# Point defects in crystals that contain silver: density of states near the Fermi level, change in volume per atom and distance to the site's neighbours

The table below lists 14 point defects in crystals that contain silver with their density of states near the Fermi level, change in volume per atom and distance to the site's neighbours, all of them calculated with r2SCAN in the unnamed code.

| crystal | crystal structure | defect | DOS within 0.4 eV of the Fermi level (states/eV per atom) | change in volume (%) | mean distance to neighbours (Å) |
|---|---|---|---|---|---|
| Al3Cu3Ag | R3m | 8.33% Sn | 0.29 | 2.56 | 2.87 |
| ZnAg6Si | Pmm2 | In-doped, cell of 32 atoms | 0.26 | 2.22 | 2.94 |
| In3Ag5 | P-3m1 | Pb-doped, cell of 32 atoms | 0.33 | 1.57 | 3.04 |
| Ni3Cu2AgSn2 | Cmmm | 25% Zn | 0.40 | 1.05 | 2.74 |
| AgAu3 | I4/mmm | In-doped, cell of 32 atoms | 0.27 | 0.62 | 2.93 |
| Mg2AgPd | Cmmm | Hg-doped, +1.2% biaxial strain in the (110) plane, cell of 32 atoms | 0.32 | 0.42 | 3.08 |
| In3Ag2Au3Pd4 | Imm2 | 11.1% Hg | 0.32 | 0.06 | 2.91 |
| Ag | P6_3/mmc | Zn-doped, cell of 36 atoms | 0.24 | -0.49 | 2.87 |
| Ag2F | CdI2 type | 11.1% H | 0.11 | -0.75 | 2.31 |
| CuAg5Sn2 | Pm | 12.5% Cd | 0.27 | -0.76 | 2.94 |
| Li2MgCdAg4 | R-3m | Al-doped, cell of 32 atoms | 0.28 | -1.31 | 2.70 |
| In2Ag9Sn | P2/m | Cu-doped, cell of 24 atoms | 0.29 | -1.33 | 2.92 |
| Ag4SnBi | F-43m | In-doped, cell of 24 atoms | 0.32 | -1.41 | 3.31 |
| YMgAg | P-62m | Zr-doped, cell of 27 atoms | 0.80 | -1.62 | 3.20 |

In this table the distance to the site's neighbours and the change in volume per atom don't show any clear relation to each other. The distance to the site's neighbours of In-doped AgAu3 is 2.93 Å and that of Cu-doped In2Ag9Sn is 2.92 Å, about the same. Their changes in volume per atom, though, come out quite different: 0.62 % and -1.33 %.